We calculated the minimum direct gaps of 12 crystals that contain yttrium with RPBE in Quantum ESPRESSO and list the results below. Structural relaxation preceded these calculations and used PBEsol. Unlike the other columns, the mean atomic mass comes from the formula, not from the calculations.

```json
[
  {"crystal": "YScAl2N4 (P2/m)", "minimum direct gap (eV)": 0.8, "mean atomic mass (u)": 30.5},
  {"crystal": "YScAlN3 (Imm2)", "minimum direct gap (eV)": 1.2, "mean atomic mass (u)": 33.8},
  {"crystal": "Y2ScInN4 (C2/m)", "minimum direct gap (eV)": 1.5, "mean atomic mass (u)": 49.2},
  {"crystal": "YAl2InN4 (P2/m)", "minimum direct gap (eV)": 1.6, "mean atomic mass (u)": 39.2},
  {"crystal": "YGa3N4 (P-43m)", "minimum direct gap (eV)": 2.0, "mean atomic mass (u)": 44.3},
  {"crystal": "YV2InO8 (I-4)", "minimum direct gap (eV)": 2.2, "mean atomic mass (u)": 36.1},
  {"crystal": "YV2BiO8 (I-4)", "minimum direct gap (eV)": 2.5, "mean atomic mass (u)": 44.0},
  {"crystal": "Y2AgAuO4 (P-6m2)", "minimum direct gap (eV)": 2.8, "mean atomic mass (u)": 68.3},
  {"crystal": "LiYS2 (R-3m)", "minimum direct gap (eV)": 3.0, "mean atomic mass (u)": 40.0},
  {"crystal": "YTaO4 (C2/c)", "minimum direct gap (eV)": 4.3, "mean atomic mass (u)": 55.6},
  {"crystal": "Y2O3 (Pbcn)", "minimum direct gap (eV)": 4.5, "mean atomic mass (u)": 45.2},
  {"crystal": "YTaO4 (P2/c)", "minimum direct gap (eV)": 4.5, "mean atomic mass (u)": 55.6}
]
```

The 5 crystals that contain nitrogen have a mean minimum direct gap of 1.4 eV, the others one of 3.4 eV. Ordered by mean atomic mass, the crystals fall roughly into the same order of minimum direct gap. Compared with LiYS2, Y2ScInN4 has a higher mean atomic mass (49.2 u against 40.0 u) but a smaller minimum direct gap (1.5 eV against 3.0 eV), contrary to the trend.